**Effective electron mass and band gap of crystals that contain cadmium**

This table holds the effective electron mass and band gap of 9 crystals that contain cadmium. The numbers come from revPBE+D3(BJ) calculations run in CP2K. Structure relaxation was a separate step. It used another method, PBE. No calculation is needed for the mean atomic mass. The formula gives it.

```
crystal,structure,electron mass (mₑ),band gap (eV),mean atomic mass (u)
AlInCdO4,Imma,0.2,1.457,45.46
AlGaIn2Cd2O8,C2/m,0.2,1.253,48.51
GaInCdO4,Imma,0.2,1.094,51.56
Zn4CdSe2S3,Cm,0.1,1.393,62.81
Mg3Zn4CdSe8,P3m1,0.1,1.405,67.41
Zn2Cd3Se2S3,Cm,0.1,1.024,72.21
MgZn4Cd3Se8,P3m1,0.1,0.952,78.43
ZnCdSe2,P3m1,0.1,0.709,83.93
SrCdTeO,Cmcm,0.1,0.363,85.91
```

The band gap is largest for AlInCdO4 (1.457 eV) and smallest for SrCdTeO (0.363 eV). Crystals with a higher mean atomic mass tend to have a smaller band gap. Take Mg3Zn4CdSe8 and AlGaIn2Cd2O8. The mean atomic mass of Mg3Zn4CdSe8 is higher (67.41 u vs. 48.51 u), but its band gap is larger (1.405 eV vs. 1.253 eV). This goes against the trend.